## Calculated volume per atom, formation energy and maximum atomic spin moment of crystals of three elements

For this exercise, the volume per atom, formation energy and maximum atomic spin moment of 8 crystals of three elements were calculated with PBE, using VASP, and collected in the table below. The column for mean atomic mass did not come from the calculations. It was worked out from the formula.

```
crystal   structure  mean atomic mass (u)  volume per atom (Å³)  formation energy (eV/atom)  max. spin moment of an atom (μB)
K4GaNi8        C2/m                    54                 18.99                       0.403                               0.6
Hf9Mn4P    P6_3/mmc                   133                 18.13                      −0.280                               1.2
TaFePt        P-62m                   144                 15.16                      −0.267                               2.4
FeAgP         P-62m                    65                 14.99                       0.351                               2.6
MnFePt           Cm                   102                 13.29                      −0.024                               2.7
Co7Sb2P5     Cmc2_1                    58                 13.28                      −0.397                               0.0
FeSO4          Cmcm                    25                 12.02                      −1.231                               3.6
Ti2MnC2      P4/mbm                    35                  9.53                      −0.498                               0.3
```

- At one end of the range stood K4GaNi8, with a formation energy of 0.403 eV/atom, the highest formation energy in the table. At the other end stood FeSO4, with −1.231 eV/atom.
- As a rule, though not without exceptions, the crystals with the higher formation energy were also those with the larger volume per atom.
- This did not hold for FeAgP and Hf9Mn4P. Although the formation energy was higher for FeAgP (0.351 eV/atom) than for Hf9Mn4P (−0.280 eV/atom), the volume per atom of FeAgP (14.99 Å³) was smaller than that of Hf9Mn4P (18.13 Å³).

Volumes calculated with PBE are usually slightly larger than measured, and the densities are correspondingly slightly too low.